For each of 6 films with (11-20) faces, the table shows the electron affinity, ionisation energy and band gap. These figures were computed with PBEsol+D3(BJ), using Quantum ESPRESSO 7.5. The crystal structures were relaxed beforehand with PBE.

```
crystal          crystal structure                    film  electron affinity (eV)  ionisation energy (eV)  band gap (eV)
Al5AsP4(11-20)                 R3m                   7.9 Å                    4.41                   5.663            1.3
ZnCdSeS(11-20)                 R3m                   8.2 Å                    4.25                   5.883            1.6
CsMgICl2(11-20)                  –   7 Å, I at the surface                    2.50                   5.995            3.5
CsMgCl3(11-20)                   –  7 Å, Cl at the surface                    2.01                   6.781            4.8
CsNaCl2(11-20)                R-3m                  11.1 Å                    1.48                   5.621            4.1
CsMgHCl2(11-20)                  –   7 Å, H at the surface                    1.15                   5.340            4.2
```

Among these crystals, Al5AsP4(11-20) has the largest electron affinity (4.41 eV) and CsMgHCl2(11-20) the smallest electron affinity (1.15 eV). As a rule here, the band gap is smaller in crystals whose electron affinity is larger. Compare CsMgCl3(11-20) with CsNaCl2(11-20). With 2.01 eV against 1.48 eV, CsMgCl3(11-20) has the larger electron affinity. Its band gap, however, is larger, at 4.8 eV against 4.1 eV. The 3 crystals that contain magnesium have a mean electron affinity of 1.89 eV. For the others, the mean is 3.38 eV.